We calculated the bulk modulus, Young's modulus and band gap of 13 crystals of space group P3m1. The method was rVV10. The calculations ran in the unnamed code.

| crystal | bulk modulus (GPa) | Young's modulus (GPa) | band gap (eV) |
|---|---|---|---|
| PtTeO | 98.1 | 44.7 | 0.000 |
| Pt4SeS3O4 | 80.6 | 115.7 | 0.488 |
| CaAlSiH | 54.0 | 92.8 | 0.497 |
| Mo4Te3Se3S2 | 46.8 | 70.6 | 0.000 |
| GePbSe3 | 44.6 | 24.9 | 0.000 |
| InGe2SbS5 | 42.4 | 50.0 | 0.769 |
| MoSnSeS3 | 41.2 | 59.4 | 0.000 |
| Si4Se7S | 39.7 | 60.4 | 0.331 |
| GeBi3SbTe7 | 36.0 | 54.7 | 0.318 |
| Sn4Se7S | 35.0 | 44.3 | 0.246 |
| In4TeSeS2 | 29.1 | 36.3 | 0.000 |
| HgGeS | 23.8 | 15.6 | 0.455 |
| Pb3I5Br | 17.4 | 19.0 | 1.946 |

PtTeO has the highest bulk modulus, with 98.1 GPa. Pb3I5Br has the lowest, with 17.4 GPa. As a rule, a higher Young's modulus goes with a higher bulk modulus in this table. An exception is Si4Se7S. Its Young's modulus of 60.4 GPa is higher than the 44.7 GPa of PtTeO. Its bulk modulus of 39.7 GPa is lower than the 98.1 GPa of PtTeO. Compare GeBi3SbTe7 with GePbSe3. The Young's modulus is 54.7 GPa for GeBi3SbTe7 and 24.9 GPa for GePbSe3. GeBi3SbTe7 thus has the higher Young's modulus. Its bulk modulus is nevertheless lower, with 36.0 GPa versus 44.6 GPa. This is another exception. Compare PtTeO with Sn4Se7S. The Young's modulus is almost equal, 44.7 GPa against 44.3 GPa. The bulk modulus is not, 98.1 GPa against 35.0 GPa.